The data set covers 13 silicon vacancies. For each of them it gives the outward shift of the neighbours, defect formation energy and maximum shift of a host atom, calculated with PET-OMat-S using UPET.

| crystal | crystal structure | defect | mean outward shift of neighbours (Å) | defect formation energy (eV) | max. shift of a host atom (Å) |
|---|---|---|---|---|---|
| SiGe2 | P3m1 | Si vacancy (site 4 of 4), cell of 47 atoms | -0.56 | 2.351 | 2.13 |
| Si2Ge3Sn | Cm | Si vacancy (site 1 of 3), cell of 35 atoms | -0.34 | 1.728 | 0.49 |
| Si14GeSn | P-42m | Si vacancy (site 3 of 5), cell of 31 atoms | -0.36 | 2.919 | 0.41 |
| Si7C | P-4m2 | Si vacancy (site 1 of 4), cell of 31 atoms | -0.27 | 3.046 | 0.40 |
| Si3Ge4C | P3m1 | Si vacancy (site 1 of 3), cell of 31 atoms | -0.15 | 2.068 | 0.38 |
| Si2GeN4 | Cc | Si vacancy (site 1 of 2), cell of 27 atoms | 0.21 | 9.731 | 0.31 |
| Si4Ge5Sn | R3m | Si vacancy (site 2 of 4), cell of 29 atoms | -0.15 | 2.497 | 0.28 |
| Si5GeN8 | R-3m | Si vacancy (6-fold site), cell of 27 atoms | 0.15 | 8.548 | 0.27 |
| Al2SiO5 | Pnma | Si vacancy, cell of 31 atoms | 0.07 | 14.604 | 0.26 |
| PdPt3Si4 | Pm | Si vacancy (site 1 of 4), cell of 31 atoms | 0.00 | 1.034 | 0.15 |
| FeSiAs | half-Heusler | Si vacancy, cell of 23 atoms | 0.07 | 0.819 | 0.07 |
| ZrHf2TiSi8 | C222 | Si vacancy (next to 2 Hf, 9 Si, 1 Ti and 2 Zr), cell of 23 atoms | -0.01 | 1.896 | 0.07 |
| CoSi2 | I4/mmm | Si vacancy, −1.2% biaxial strain in the (001) plane, cell of 23 atoms | -0.03 | 2.063 | 0.03 |

Of all entries, the Si vacancy in Si2GeN4 has the largest outward shift of the neighbours (0.21 Å) and the Si vacancy in SiGe2 the smallest (-0.56 Å). Sorting by maximum shift of a host atom brings out a trend: the outward shift of the neighbours is mostly smaller where the maximum shift of a host atom is larger, even if not in every case.

Against this tendency, the Si vacancy in Si2GeN4 has a larger maximum shift of a host atom than the Si vacancy in CoSi2 (0.31 Å against 0.03 Å) but a larger outward shift of the neighbours (0.21 Å against -0.03 Å). In the comparison of the Si vacancy in Si5GeN8 with the Si vacancy in ZrHf2TiSi8, the tendency breaks down as well. The maximum shift of a host atom is larger for the Si vacancy in Si5GeN8 (0.27 Å) than for the Si vacancy in ZrHf2TiSi8 (0.07 Å), but the outward shift of the neighbours of the Si vacancy in Si5GeN8, 0.15 Å, is larger than the -0.01 Å found for the Si vacancy in ZrHf2TiSi8. For the crystals that contain tin, 3 in number, the mean outward shift of the neighbours is -0.28 Å. The rest come to -0.05 Å.

Defect energies refer to atoms exchanged with the pure elements, and every defect is neutral.